### Table of minimum direct gap, lattice parameter a and minimum optical phonon frequency for crystals with the half-Heusler structure

For 17 crystals with the half-Heusler structure, the minimum direct gap, lattice parameter a and minimum optical phonon frequency below were calculated with r2SCAN using the unnamed code. Unlike the other columns, the mean atomic mass comes from the formula alone.

| crystal | minimum direct gap (eV) | a (Å) | min. optical phonon at Γ (cm⁻¹) | mean atomic mass (u) |
|---|---|---|---|---|
| VFeP | 1.3 | 5.30 | 306.31 | 45.9 |
| VCoSi | 1.4 | 5.38 | 306.66 | 46.0 |
| KNaSe | 2.6 | 7.29 | 121.70 | 47.0 |
| RbLiSe | 2.6 | 7.37 | 108.56 | 57.1 |
| RbNaSe | 2.4 | 7.55 | 101.62 | 62.5 |
| RbCuSe | 0.2 | 7.04 | -69.49 | 76.0 |
| TiPtSi | 2.1 | 5.87 | 255.94 | 90.3 |
| ZrPtSi | 2.2 | 6.11 | 209.63 | 104.8 |
| TiPtGe | 2.0 | 5.95 | 196.97 | 105.2 |
| VFeBi | 1.2 | 5.89 | 193.72 | 105.3 |
| ScAuSn | 1.5 | 6.46 | 150.36 | 120.2 |
| TiPtSn | 1.7 | 6.19 | 182.26 | 120.6 |
| ScPtSb | 1.1 | 6.35 | 153.70 | 120.6 |
| ZrPtSn | 1.9 | 6.38 | 165.31 | 135.0 |
| YPtSb | 0.5 | 6.58 | 124.81 | 135.2 |
| TaIrGe | 2.0 | 5.98 | 180.50 | 148.6 |
| HfPtSn | 2.2 | 6.34 | 153.20 | 164.1 |

VCoSi has the highest minimum optical phonon frequency in the table (306.66 cm⁻¹), RbCuSe the lowest minimum optical phonon frequency (-69.49 cm⁻¹). Where the minimum optical phonon frequency is higher, the lattice parameter a is mostly smaller. RbLiSe and RbCuSe run against the tendency. RbLiSe has the higher minimum optical phonon frequency, 108.56 cm⁻¹ against -69.49 cm⁻¹, yet the larger lattice parameter a, 7.37 Å against 7.04 Å. In the series TiPtSn 182.26 cm⁻¹, ZrPtSn 165.31 cm⁻¹, HfPtSn 153.20 cm⁻¹, one element moves down its group and the minimum optical phonon frequency falls at each step. Where a frequency in the table is negative, the mode is imaginary and the structure as given is not stable.